Here we list surface energy and mean nearest-neighbour distance for 19 films with (110) faces. The calculations used SevenNet-0 and were run in SevenNet.

```
crystal        crystal structure    film  surface energy (J/m²)  mean nearest-neighbour distance (Å)
SiO2(110)                 C222_1  13.2 Å                    1.7                                1.594
Si2N2O(110)               Cmc2_1   9.4 Å                    1.8                                1.662
FeN(110)             zinc blende   5.9 Å                    1.1                                1.763
Cu4SO(110)                 P-43m   6.4 Å                    0.5                                1.939
CoNiB(110)                  Fmmm   3.6 Å                    2.3                                1.988
CdO(110)             zinc blende   9.0 Å                    0.7                                2.173
Sc2InN3(110)              I4/mmm   6.8 Å                    0.9                                2.234
BeFeNi2(110)              P4/mmm   7.2 Å                    1.9                                2.290
Al2CoNi(110)              P4/mmm   8.2 Å                    1.5                                2.421
MnFeNiPd(110)               P4mm   3.8 Å                    1.2                                2.467
FePt(110)                 P4/mmm   3.8 Å                    1.5                                2.503
Rh(110)                      fcc   5.3 Å                    1.7                                2.525
ScNi2Sb(110)             Heusler   6.5 Å                    0.6                                2.555
TiNbRu2(110)              P4/mmm   8.7 Å                    1.4                                2.593
ZrNi(110)                   Cmcm   9.3 Å                    2.0                                2.594
InAgSe2(110)               I-42d  10.7 Å                    0.2                                2.606
TaNbTc2(110)             Heusler   6.8 Å                    2.3                                2.668
ZrCdCu2(110)             Heusler   4.5 Å                    1.2                                2.769
LiBiI4(110)                 Imma  12.5 Å                    0.1                                2.914
```

The mean nearest-neighbour distance is largest for LiBiI4(110) and smallest for SiO2(110). The values are 2.914 Å and 1.594 Å. The mean nearest-neighbour distance does not follow the surface energy in any clear way in these data.